### Elastic constant C11, transverse speed of sound and density of crystals of space group P-62m

Calculated elastic constant C11, transverse speed of sound and density of 13 crystals of space group P-62m (PET-OMat-S, UPET).

| crystal | C11 (GPa) | transverse speed of sound (km/s) | density (g/cm³) |
|---|---|---|---|
| NiRu2 | 419.2 | 3.2 | 11.205 |
| RuMoSi | 403.2 | 3.4 | 8.806 |
| VWSi | 361.0 | 3.0 | 10.221 |
| CoWGe | 344.5 | 2.7 | 12.915 |
| Ti3Co3Si2Ge | 273.1 | 3.7 | 6.242 |
| TiMoGe | 266.1 | 2.9 | 7.535 |
| Pd3Pt3Si2Ge | 254.8 | 1.9 | 12.573 |
| Fe6SiSn2 | 157.5 | 1.9 | 7.831 |
| Y3TiO6 | 139.3 | 2.8 | 3.949 |
| MnFeSb | 123.3 | 1.5 | 8.159 |
| LaCdIr | 116.3 | 1.7 | 10.484 |
| LiLaNi | 62.4 | 1.8 | 5.543 |
| Li6CoSb2 | 62.0 | 2.0 | 3.538 |

Where the transverse speed of sound is higher, the elastic constant C11 is mostly higher as well. The trend does not hold for Li6CoSb2 and MnFeSb. Li6CoSb2 has the higher transverse speed of sound, 2.0 km/s against 1.5 km/s, but its elastic constant C11 is lower, 62.0 GPa against 123.3 GPa. At 419.2 GPa, the elastic constant C11 of NiRu2 is the highest elastic constant C11 in the table. At 62.0 GPa, that of Li6CoSb2 is the lowest elastic constant C11.